Comparison of films with (100) faces that contain oxygen by band gap and electron affinity

Below are 8 films with (100) faces that contain oxygen with their band gap and electron affinity, each calculated in GPAW using PBE. The crystal structures come from an earlier relaxation with r2SCAN.

\begin{tabular}{lrrrr}
\hline
crystal & crystal structure & film & band gap (eV) & electron affinity (eV) \\
\hline
HfO2(100) & P4\_2/nmc & 3.5 Å & 3.872 & 2.4 \\
ZrHfO4(100) & Cmmm & 13.7 Å & 3.712 & 3.7 \\
ScTaO4(100) & I-4m2 & 7.8 Å & 3.377 & 3.7 \\
MgSb2O6(100) & P4\_2/mnm & 7.0 Å & 1.908 & 6.2 \\
HfSnO4(100) & C2/m & 10.5 Å & 1.742 & 4.1 \\
Cd2Sn3O8(100) & C2/m & 10.6 Å & 1.630 & 4.6 \\
SrBiIO2(100) & Cmcm & 11.7 Å & 1.471 & 4.3 \\
SnO2(100) & Pbcn & 9.5 Å & 1.141 & 6.6 \\
\hline
\end{tabular}

- At the top in electron affinity stands SnO2(100) with 6.6 eV, at the bottom HfO2(100) with 2.4 eV.
- Sorting by band gap roughly reverses the order by electron affinity: the larger the band gap, the smaller the electron affinity, on the whole.
- Not every pair follows the rule. The band gap of MgSb2O6(100) is larger than that of SrBiIO2(100), 1.908 eV against 1.471 eV, yet its electron affinity, 6.2 eV, is larger than that of SrBiIO2(100), 4.3 eV.
- The mean electron affinity is 3.4 eV for the 3 crystals that contain hafnium and 5.1 eV for all others.